## Densities of crystals that contain aluminium

Here we compare densities for 12 crystals that contain aluminium. The values come from calculations with HSE06, run in the unnamed code. The formula fixes the mean atomic mass. It is not an output of the calculations.

```json
[
  {"crystal": "AlIn5Sb3As3", "structure": "P3m1", "density (g/cm³)": 5.4, "mean atomic mass (u)": 99.26},
  {"crystal": "Ta2Al3Ni", "structure": "P6_3/mmc", "density (g/cm³)": 9.5, "mean atomic mass (u)": 83.59},
  {"crystal": "Nb2Al3Ir", "structure": "P6_3/mmc", "density (g/cm³)": 8.3, "mean atomic mass (u)": 76.50},
  {"crystal": "AlAg", "structure": "CsCl type", "density (g/cm³)": 6.7, "mean atomic mass (u)": 67.43},
  {"crystal": "Al5Ir", "structure": "Pmmm", "density (g/cm³)": 6.0, "mean atomic mass (u)": 54.52},
  {"crystal": "Al5W", "structure": "R32", "density (g/cm³)": 5.8, "mean atomic mass (u)": 53.12},
  {"crystal": "MnAlCdAgO4", "structure": "I-4", "density (g/cm³)": 5.6, "mean atomic mass (u)": 45.77},
  {"crystal": "Mn2AlAgO4", "structure": "I-42m", "density (g/cm³)": 4.9, "mean atomic mass (u)": 38.59},
  {"crystal": "Al3BAs2P2", "structure": "Fmm2", "density (g/cm³)": 3.3, "mean atomic mass (u)": 37.94},
  {"crystal": "YAlCO", "structure": "P6_3mc", "density (g/cm³)": 4.5, "mean atomic mass (u)": 35.97},
  {"crystal": "GaAlN2", "structure": "Cmmm", "density (g/cm³)": 4.6, "mean atomic mass (u)": 31.18},
  {"crystal": "TiAl5", "structure": "C2/m", "density (g/cm³)": 3.1, "mean atomic mass (u)": 30.46}
]
```

There is a tendency here. Crystals with a higher mean atomic mass mostly show a higher density too. One exception is AlIn5Sb3As3 compared with AlAg. The mean atomic mass of AlIn5Sb3As3 is higher (99.26 u against 67.43 u). Its density, 5.4 g/cm³, is still lower than the 6.7 g/cm³ of AlAg.

Of the two, AlIn5Sb3As3 has the heavier atoms. Still, it is the less dense one. Its atoms take up more room: 30.73 Å³ per atom against 16.81 Å³ for AlAg. Density is mean atomic mass over volume per atom, so this explains it. Density spans from 3.1 g/cm³ for TiAl5 to 9.5 g/cm³ for Ta2Al3Ni. So Ta2Al3Ni has the highest density and TiAl5 the lowest density.